We calculate the elastic constant C44 and Young's modulus of 14 crystals that contain selenium with PET-OMat-S, using UPET, and collect the results in the table below.

| crystal | C44 (GPa) | Young's modulus (GPa) |
|---|---|---|
| NaLiSe (half-Heusler) | 6.9 | 26.65 |
| Cu5TeSe2S2 (R3m) | 9.7 | 27.53 |
| Mg5HgTe4Se2 (P3m1) | 10.6 | 33.34 |
| MnCdSe2 (R3m) | 11.4 | 35.12 |
| SnPbSe2 (P4/mmm) | 12.3 | 58.28 |
| Cd4HgSe5 (R3m) | 12.9 | 40.27 |
| KNaLi2Se2 (P4mm) | 13.1 | 33.20 |
| Mg4Hg2SeS5 (P3m1) | 15.9 | 45.39 |
| Zn3HgSeS3 (P3m1) | 21.7 | 64.73 |
| HgSe (zinc blende) | 22.0 | 38.92 |
| MnCuTeSe (R3m) | 22.2 | 66.25 |
| CaMnSeS (R3m) | 30.7 | 74.56 |
| Sc2Ni2SnSe (R3m) | 46.5 | 123.24 |
| ZnBe3Se4 (P-43m) | 54.4 | 108.15 |

- Sort the table by elastic constant C44, and the Young's modulus mostly increases along with it.
- Compare HgSe and SnPbSe2: the elastic constant C44 is 22.0 GPa for HgSe and 12.3 GPa for SnPbSe2, while the Young's modulus is 38.92 GPa and 58.28 GPa. So HgSe has the higher elastic constant C44 but a lower Young's modulus.
- The Young's modulus ranges from 26.65 GPa for NaLiSe up to 123.24 GPa for Sc2Ni2SnSe.